Results for films that contain platinum: work function and surface energy

For 15 films that contain platinum, I calculated the work function and surface energy with LDA as implemented in GPAW 26.7.0. The results are collected in the following table.

```
crystal         crystal structure    film  work function (eV)  surface energy (J/m²)
Pt3Se4S2(010)                  Cm   5.6 Å                 5.7                  1.174
MnPt3(111)             Cu3Au type   4.4 Å                 5.6                  2.169
PdPtSe2S2(010)             P2_1/c   8.3 Å                 5.4                  0.606
PtMo(001)                    Pmma  14.7 Å                 5.4                  2.653
PtSi(010)                    Pnma   3.6 Å                 5.2                  1.465
PtIrGe2(010)               Pmn2_1  11.0 Å                 5.1                  2.326
PtGe(100)                    Pnma   8.6 Å                 5.1                  1.687
PtTe2(11-20)            CdI2 type  10.1 Å                 5.0                  0.976
NiPtSi2(010)               Pmc2_1   5.7 Å                 5.0                  2.397
NiPtGe2(100)               Pmn2_1   7.1 Å                 5.0                  1.635
PtBi(11-20)             NiAs type   6.5 Å                 4.8                  0.943
TiPtGe(110)          half-Heusler   6.2 Å                 4.6                  2.294
Al4CuPt(100)                 I422  12.1 Å                 4.5                  1.625
CaHfPt2(010)                 Amm2  10.1 Å                 3.7                  1.503
Mg2PtSi(10-10)           P6_3/mmc   3.7 Å                 3.5                  1.435
```

For these crystals, knowing the surface energy says little about the work function. PtMo(001) has the highest surface energy in the table, at 2.653 J/m², while the lowest surface energy, 0.606 J/m², belongs to PdPtSe2S2(010).